For 13 crystals of two elements, the following table gives the Fermi velocity and density of states near the Fermi level. These values come from calculations with optB88-vdW, carried out in VASP. The structures used here were not relaxed with the same method but had been relaxed beforehand with PBEsol. While the other values are calculated, the mean atomic mass simply follows from the chemical formula of each crystal.

| crystal | structure | mean Fermi velocity (×10⁵ m/s) | DOS within 0.2 eV of the Fermi level (states/eV per atom) | mean atomic mass (u) |
|---|---|---|---|---|
| NiSi2 | fluorite | 6.925 | 0.292 | 38.3 |
| IrRu2 | CdI2 type | 6.058 | 0.925 | 131.5 |
| Cr2Tl | I4/mmm | 3.059 | 0.900 | 102.8 |
| WN | wurtzite | 3.997 | 0.668 | 98.9 |
| In3Ag | I4/mmm | 12.494 | 0.425 | 113.1 |
| GeSb | rock salt | 14.427 | 0.489 | 97.2 |
| In3Au | I4/mmm | 12.630 | 0.452 | 135.4 |
| ZrN | rock salt | 10.294 | 0.328 | 52.6 |
| TeSe | zinc blende | 4.706 | 0.958 | 103.3 |
| NiCu3 | P-6m2 | 5.707 | 0.487 | 62.3 |
| TiTa | Cmmm | 3.703 | 1.722 | 114.4 |
| TaMo | Cmmm | 7.098 | 0.657 | 138.4 |
| InHg2 | I4/mmm | 12.753 | 0.347 | 172.0 |

The Fermi velocity ranges from 3.059 ×10⁵ m/s for Cr2Tl up to 14.427 ×10⁵ m/s for GeSb, so these two crystals mark the lowest and the highest Fermi velocity in the table. A general trend links the two properties, in that a higher density of states near the Fermi level usually comes with a lower Fermi velocity. A counterexample is provided by GeSb, whose density of states near the Fermi level of 0.489 states/eV per atom is higher than the 0.292 states/eV per atom of NiSi2, while its Fermi velocity (14.427 ×10⁵ m/s) is nevertheless higher than the 6.925 ×10⁵ m/s of NiSi2.